## Maximum shift of a host atom, outward shift of the neighbours and defect formation energy of point defects in crystals that contain carbon

For 14 point defects in crystals that contain carbon, the maximum shift of a host atom, outward shift of the neighbours and defect formation energy were calculated with PET-OMat-S in UPET, and the table gathers the results.

```
crystal,crystal structure,defect,max. shift of a host atom (Å),mean outward shift of neighbours (Å),defect formation energy (eV)
GeC7,P-43m,"C-on-Ge antisite, cell of 64 atoms",0.234,-0.23,-5.0
TaWC,P3m1,"Ta-on-W antisite, cell of 27 atoms",0.019,0.00,-0.9
YbC6,P6_3/mmc,"Yb vacancy, cell of 55 atoms",0.094,0.03,-0.5
Ge7C,P-43m,"C vacancy, cell of 31 atoms",0.069,-0.04,-0.3
HfTa2Nb2C5,R3m,"C vacancy (next to 3 Nb and 3 Ta), cell of 29 atoms",0.120,0.11,-0.2
Ti2Ta3C5,C2/m,"C vacancy (site 3 of 3), cell of 29 atoms",0.086,0.08,0.7
Hf2Ta3Nb3C8,Cm,"C vacancy (site 5 of 8), cell of 31 atoms",0.087,0.06,0.8
HfTaNb2C3,R3m,"C vacancy (next to 3 Hf and 3 Ta), cell of 27 atoms",0.077,0.06,1.8
Zr2Hf2CN3,R-3m,"C vacancy, cell of 31 atoms",0.066,0.07,2.0
La2C3,I-43d,"La vacancy, cell of 39 atoms",0.318,0.22,2.1
Zr2AlC,P6_3/mmc,"Al vacancy, cell of 31 atoms",0.049,-0.01,2.3
Si4SnC5,I-4m2,"Si-on-C antisite (site 3 of 3), cell of 50 atoms",0.274,0.26,2.8
ZrHfCN,R3m,"Hf vacancy, cell of 27 atoms",0.145,0.13,5.3
HfSiC2,R3m,"Si vacancy, cell of 27 atoms",0.542,0.46,5.8
```

Crystals with a larger outward shift of the neighbours tend to have a higher defect formation energy as well. The rule does not hold for every pair. The C vacancy in HfTa2Nb2C5 has a larger outward shift of the neighbours than the Al vacancy in Zr2AlC (0.11 Å against −0.01 Å), yet a lower defect formation energy (−0.2 eV against 2.3 eV). Across the table, defect formation energies run from −5.0 eV for the C-on-Ge antisite in GeC7 to 5.8 eV for the Si vacancy in HfSiC2. The energies given are those of neutral defects, where atoms are exchanged with the pure elements.